Below are the density of states near the Fermi level, defect formation energy and maximum shift of a host atom of 9 tungsten vacancies. None of these numbers are measured. They come from PBEsol calculations done in Quantum ESPRESSO 7.5.

| crystal | crystal structure | defect | DOS within 0.4 eV of the Fermi level (states/eV per atom) | defect formation energy (eV) | max. shift of a host atom (Å) |
|---|---|---|---|---|---|
| CuW | P4/mmm | W vacancy, −3% biaxial strain in the (001) plane, cell of 31 atoms | 0.66 | 1.1 | 0.12 |
| TiWSi2 | Pmm2 | W vacancy, cell of 31 atoms | 0.52 | 1.8 | 0.11 |
| TiWBSe | P-6m2 | W vacancy, cell of 31 atoms | 0.35 | 1.1 | 0.13 |
| W3Mo2N5 | P-6m2 | W vacancy (site 2 of 2), cell of 39 atoms | 0.46 | -1.4 | 0.15 |
| NbAlWC | P6_3mc | W vacancy, cell of 31 atoms | 0.36 | 1.7 | 0.07 |
| WP | I4_1md | W vacancy, cell of 35 atoms | 0.43 | 0.4 | 0.12 |
| W2Ge3 | I4/mmm | W vacancy, cell of 24 atoms | 0.55 | 1.4 | 0.12 |
| W2C | P-31m | W vacancy, cell of 26 atoms | 0.47 | 2.0 | 0.11 |
| WMoSi4 | C2/m | W vacancy, cell of 35 atoms | 0.13 | 3.3 | 0.08 |

The highest defect formation energy in the table belongs to the W vacancy in WMoSi4 (3.3 eV), and the lowest to the W vacancy in W3Mo2N5 (-1.4 eV). If you compare defect formation energies and maximum shifts of a host atom, the crystals with the higher defect formation energies mostly have the smaller maximum shifts of a host atom. The W vacancy in W2C goes against this. Its defect formation energy is higher than that of the W vacancy in NbAlWC (2.0 eV against 1.7 eV), yet its maximum shift of a host atom is larger (0.11 Å against 0.07 Å). Atoms are exchanged with the pure elements in these defect energies, and all defects are neutral.